Computed minimum optical phonon frequency and longitudinal speed of sound of crystals of two elements

Below are the minimum optical phonon frequency and longitudinal speed of sound of 7 crystals of two elements. Every value was computed with r2SCAN using the unnamed code.

| crystal | min. optical phonon at Γ (cm⁻¹) | longitudinal speed of sound (km/s) |
|---|---|---|
| GaPt3 (Cu3Au type) | 89.1 | 4.43 |
| Cu3N (ReO3 type) | 92.5 | 5.43 |
| LuGa3 (Cu3Au type) | 95.6 | 3.93 |
| AgMo3 (Pm-3n) | 101.1 | 5.49 |
| Ge3N4 (P6_3/m) | 112.6 | 7.75 |
| SrSi2 (CdI2 type) | 152.3 | 5.74 |
| VNi2 (Immm) | 189.3 | 6.56 |

Of all the entries, VNi2 comes out with the highest minimum optical phonon frequency (189.3 cm⁻¹) and GaPt3 with the lowest minimum optical phonon frequency (89.1 cm⁻¹). Crystals with a higher minimum optical phonon frequency mostly show a higher longitudinal speed of sound as well, with some exceptions. Comparing LuGa3 and GaPt3 shows an exception. The minimum optical phonon frequency is higher for LuGa3 (95.6 cm⁻¹) than for GaPt3 (89.1 cm⁻¹). The longitudinal speed of sound, however, is lower for LuGa3 (3.93 km/s) than for GaPt3 (4.43 km/s).